Calculated defect formation energy and gap between filled and empty levels of point defects in crystals that contain oxygen

What follows is a table of 15 point defects in crystals that contain oxygen together with their defect formation energy and gap between filled and empty levels, each value calculated with PBE in Quantum ESPRESSO 7.5.

| crystal | crystal structure | defect | defect formation energy (eV) | gap between filled and empty levels (eV) |
|---|---|---|---|---|
| Mg2GeSnO6 | R3 | Ge vacancy, cell of 39 atoms | 10.674 | 0.00 |
| Mg2TiO4 | Imma | Mg-on-Ti antisite, cell of 28 atoms | 6.420 | 0.00 |
| ZrHf2TiO8 | Cmm2 | O vacancy (site 4 of 4), cell of 23 atoms | 6.186 | 0.08 |
| La3YO6 | P3m1 | O vacancy (site 2 of 6), cell of 29 atoms | 6.163 | 0.79 |
| Si3GeO8 | C2/m | O vacancy (site 1 of 3), cell of 35 atoms | 4.917 | 3.24 |
| ScInCu2O4 | P2/m | In-on-Sc antisite, cell of 32 atoms | 4.858 | 1.06 |
| Li2TaNbO6 | Amm2 | Li vacancy, cell of 29 atoms | 4.849 | 0.00 |
| CaPtO3 | Cmcm | Pt vacancy, cell of 29 atoms | 3.703 | 0.00 |
| NaLiAg2O2 | C2/c | Li vacancy, cell of 23 atoms | 3.583 | 0.00 |
| TiMnO3 | R-3 | Mn vacancy, cell of 39 atoms | 1.933 | 0.00 |
| HfO2 | P4_2/nmc | O vacancy, +1% biaxial strain in the (001) plane, cell of 23 atoms | 0.930 | 1.42 |
| NaLiTa2O6 | R3 | Na-on-Li antisite, cell of 40 atoms | 0.357 | 3.27 |
| LiIO3 | P6_3 | F interstitial, cell of 31 atoms | 0.305 | 0.00 |
| Ga2CoO4 | spinel | Li interstitial, cell of 29 atoms | 0.146 | 0.00 |
| Na2HgO2 | I4/mmm | F interstitial, cell of 26 atoms | -1.898 | 0.00 |

Of the crystals in the table, the Ge vacancy in Mg2GeSnO6 has the highest defect formation energy, at 10.674 eV, and the F interstitial in Na2HgO2 the lowest defect formation energy, at -1.898 eV. The defect formation energy gives little indication of the gap between filled and empty levels here, since the two do not follow each other in any clear way. A mean defect formation energy of 0.681 eV is found for the 3 crystals that contain sodium, and one of 4.257 eV for the remaining crystals.

The defect energies are for neutral defects, where atoms are exchanged with the pure elements.